The table below lists the maximum atomic spin moments of 10 crystals that contain strontium, as calculated with PBE in SIESTA. Before these calculations, the structures had been relaxed using LDA. Unlike the other columns, the mean atomic mass was taken from the formula rather than calculated.

| crystal | structure | mean atomic mass (u) | max. spin moment of an atom (μB) |
|---|---|---|---|
| SrMg4Ti | P-6m2 | 38.8 | 1.061 |
| SrCoO2 | P3_121 | 44.6 | 2.427 |
| Sr4Cr2WMoO12 | I4/mmm | 46.3 | 2.223 |
| Sr2TiMnS6 | Fm-3m | 47.0 | 2.589 |
| BaSr2Co3O6 | C2 | 48.8 | 2.444 |
| Sr2CrWO6 | P4/mmm | 50.7 | 2.315 |
| Ba2SrCo3O6 | C2 | 52.9 | 2.443 |
| Sr6MgCdIr2O12 | R32 | 56.3 | 0.540 |
| Sr3CdIrO6 | R-3c | 60.3 | 0.536 |
| Sr2TiMnSe6 | Fm-3m | 75.2 | 3.289 |

The largest maximum atomic spin moment in the table was that of Sr2TiMnSe6 (3.289 μB), and the smallest was that of Sr3CdIrO6 (0.536 μB). Within this table, the mean atomic mass showed no consistent dependence on the maximum atomic spin moment.